**Crystals that contain oxygen compared by density, band gap and mean nearest-neighbour distance**

For 10 crystals that contain oxygen, the density, band gap and mean nearest-neighbour distance shown below come from calculations with r2SCAN+rVV10, run in the unnamed plane-wave code. Unlike the other columns, the mean atomic mass needs no calculation, since the formula alone fixes it.

```
crystal    structure  density (g/cm³)  band gap (eV)  mean nearest-neighbour distance (Å)  mean atomic mass (u)
SrZr3O6       P4/mmm              5.5           0.00                                 2.21                    46
Ir3RuO8         Immm             10.6           0.00                                 1.95                    67
CO2         fluorite              3.3           0.00                                 1.93                    15
Sr2ZrNbO6     P4/mmm              5.6           0.00                                 2.20                    46
SrLaZr2O6      I-42m              6.1           0.00                                 2.20                    50
Ba2HfTiO6      Fm-3m              7.4           2.92                                 2.17                    60
TiO2           Fd-3m              1.8           3.80                                 1.81                    27
SiGeO4        I4_1md              5.4           4.07                                 1.78                    27
SrSeO3        P2_1/m              4.8           4.17                                 1.88                    43
CO2             Pa-3              1.8           7.51                                 1.16                    15
```

Split the table in two. The 3 crystals that contain zirconium average 0.00 eV in band gap, the remainder 3.21 eV. By and large, the larger the band gap, the smaller the mean nearest-neighbour distance. The tendency has exceptions, among them Ba2HfTiO6 and CO2 (fluorite). Although the band gap of Ba2HfTiO6 is larger, at 2.92 eV against 0.00 eV, its mean nearest-neighbour distance is larger: 2.17 Å against 1.93 Å.